## The volume per atom, density and elastic constant C13 of crystals of space group P-3m1 that contain fluorine

The table collects calculated volume per atom, density and elastic constant C13 for 6 crystals of space group P-3m1 that contain fluorine. The method was PBE, and the program Quantum ESPRESSO. Unlike the other columns, the mean atomic mass was not calculated but taken from the formula.

| crystal | volume per atom (Å³) | density (g/cm³) | C13 (GPa) | mean atomic mass (u) |
|---|---|---|---|---|
| Cs2TiF6 | 19.86 | 3.974 | 9.8 | 47.5 |
| TiTl2F6 | 17.48 | 6.023 | 14.4 | 63.4 |
| Rb2TiF6 | 17.35 | 3.540 | 11.3 | 37.0 |
| Rb2LiFeF6 | 16.41 | 3.519 | 6.1 | 34.8 |
| Ca2NF | 16.07 | 2.922 | 7.1 | 28.3 |
| Ca2PbF6 | 15.28 | 4.846 | 56.5 | 44.6 |

The elastic constant C13 ranges from 6.1 GPa for Rb2LiFeF6 to 56.5 GPa for Ca2PbF6. There is a tendency for elastic constant C13 and density to go together: a higher elastic constant C13 generally comes with a higher density. The tendency has exceptions. One is Rb2TiF6, which has a higher elastic constant C13 than Cs2TiF6 (11.3 GPa against 9.8 GPa) but a density of 3.540 g/cm³, lower than the 3.974 g/cm³ of Cs2TiF6.

It should be remembered that PBE generally gives slightly larger volumes than measurement, and hence slightly lower densities.